**Crystals that contain tungsten compared by density, elastic constant C12, longitudinal speed of sound and elastic constant C13**

For 8 crystals that contain tungsten, density, elastic constant C12, longitudinal speed of sound and elastic constant C13 were computed using PET-OMat-S in UPET 0.3.1, and the results are collected below.

| crystal | density (g/cm³) | C12 (GPa) | longitudinal speed of sound (km/s) | C13 (GPa) |
|---|---|---|---|---|
| NbAl10W (P312) | 4.78 | 45.6 | 7.0 | 60.76 |
| NbWMoSi6 (I4mm) | 7.13 | 140.2 | 7.4 | 95.04 |
| V3WSi2C2 (P3m1) | 7.35 | 119.1 | 7.1 | 161.65 |
| Ni8W (I4/mmm) | 10.72 | 96.4 | 5.6 | 177.33 |
| HfWMo2N2 (P4mm) | 12.76 | 229.1 | 6.0 | 171.47 |
| W2MoC3 (P-6m2) | 13.15 | 197.5 | 7.3 | 171.15 |
| AlW3C2 (P6_3/mmc) | 13.33 | 140.1 | 5.2 | 190.88 |
| Ru2WMo (P4/mmm) | 13.41 | 122.5 | 5.6 | 230.46 |

Between AlW3C2 (5.2 km/s) and NbWMoSi6 (7.4 km/s) lies the whole spread of longitudinal speed of sound in this table. A higher longitudinal speed of sound tends to come with a lower elastic constant C13 in this set. Not every pair fits. W2MoC3 has 7.3 km/s for the longitudinal speed of sound and NbAl10W has 7.0 km/s, but the elastic constant C13 of W2MoC3 (171.15 GPa) is higher than that of NbAl10W (60.76 GPa).